For 18 crystals of space group P1, the density, mean nearest-neighbour distance and formation energy were computed with PBEsol in VASP. The table shows them. For completeness: the mean atomic mass is derived from the formula alone.

```
crystal        mean atomic mass (u)  density (g/cm³)  mean nearest-neighbour distance (Å)  formation energy (eV/atom)
Sn6Te3SeS4                     93.0             5.55                                2.754                      -0.332
Sc2GeTe2Se2                    82.2             5.38                                2.705                      -0.952
La3Y3TaNbSe14                  93.8             6.14                                2.670                      -1.481
Al3Ga4InSb8                    90.5             5.09                                2.659                      -0.088
Zn3Cd3Te4SeS                   96.2             5.64                                2.555                      -0.430
Mg5ZnHg2Te4S4                  76.7             4.64                                2.527                      -0.754
Al2CdTe2Se2                    82.8             4.84                                2.501                      -0.538
Zn2Pb2SbAsP2                  100.5             6.36                                2.469                       0.054
Ga4In2SbAs3P2                  76.4             5.20                                2.433                      -0.246
Li2HgSiTeSe3                   75.9             4.95                                2.423                      -0.625
Sc2TeSeO                       62.5             5.35                                2.421                      -1.989
LiZnPTe3Se                     80.7             4.72                                2.417                      -0.258
Be2SiSnSbAs3                   63.9             4.90                                2.329                      -0.089
Cu2HgGeS4                      66.1             5.53                                2.274                      -0.254
Cs2BiSbO4                      82.6             5.79                                2.262                      -1.493
SiSeS                          46.4             3.26                                2.193                      -0.529
K2Li8TaNbO10                   25.8             3.97                                1.986                      -2.333
SiGeC2O8                       21.1             2.84                                1.456                      -1.610
```

In most cases, the crystal with the higher mean atomic mass also has the larger mean nearest-neighbour distance. Zn2Pb2SbAsP2 and Sc2GeTe2Se2 go against this. The mean atomic mass of Zn2Pb2SbAsP2 is higher (100.5 u against 82.2 u), but its mean nearest-neighbour distance is smaller (2.469 Å against 2.705 Å). Of the crystals in the table, Sn6Te3SeS4 has the largest mean nearest-neighbour distance, 2.754 Å, and SiGeC2O8 the smallest mean nearest-neighbour distance, 1.456 Å.

Some of these crystals exist only on paper, and calculations like these do not tell whether all of them can be made.